# Computed entropy at 298 K and Poisson's ratio for a set of crystals that contain molybdenum

The table lists 20 crystals that contain molybdenum with their entropy at 298 K and Poisson's ratio, calculated with PET-OMAD-S in UPET.

\begin{tabular}{lrr}
\hline
crystal & entropy at 298 K (J/(K·mol of atoms)) & Poisson's ratio \\
\hline
Nb3Mo (Fm-3m) & 34 & 0.400 \\
TaMo (Cmmm) & 33 & 0.372 \\
AgMo3 (Cu3Au type) & 33 & 0.344 \\
MoTeS (F-43m) & 33 & 0.385 \\
IrMo (Pmma) & 32 & 0.278 \\
TiNbMo2 (Heusler) & 31 & 0.408 \\
TaMo2 (I4/mmm) & 31 & 0.341 \\
MoAs (I4\_1md) & 29 & 0.338 \\
TiMo2 (I4/mmm) & 28 & 0.347 \\
VMo (Cmmm) & 27 & 0.370 \\
Ba2WMoO8 (I-4) & 26 & 0.320 \\
BaMoO4 (I4\_1/a) & 26 & 0.323 \\
CaMo2PbO8 (I-4) & 24 & 0.317 \\
MoP (Pnma) & 22 & 0.255 \\
HfMoC2 (P-3m1) & 22 & 0.260 \\
CaMoO4 (I4\_1/a) & 21 & 0.311 \\
AlMoB (Cmcm) & 17 & 0.214 \\
TaMo2B6 (R-3m) & 17 & 0.249 \\
ZrMoC2 (P-6m2) & 16 & 0.265 \\
VMoC2 (P-3m1) & 15 & 0.223 \\
\hline
\end{tabular}

Of all entries, the entropy at 298 K is highest for Nb3Mo, at 34 J/(K·mol of atoms), and lowest for VMoC2, at 15 J/(K·mol of atoms). As a rule, the entropy at 298 K rises with the Poisson's ratio in this table. VMo and IrMo run against this. VMo has the higher Poisson's ratio (0.370 against 0.278), but its entropy at 298 K, 27 J/(K·mol of atoms), is lower than the 32 J/(K·mol of atoms) of IrMo. An exception is also observed between TiNbMo2 and AgMo3. With Poisson's ratio values of 0.408 and 0.344, the higher Poisson's ratio belongs to TiNbMo2. However, the entropy at 298 K of TiNbMo2 (31 J/(K·mol of atoms)) is lower than that of AgMo3 (33 J/(K·mol of atoms)). A mean entropy at 298 K of 18 J/(K·mol of atoms) is found for the 3 crystals that contain carbon, against 27 J/(K·mol of atoms) for the rest.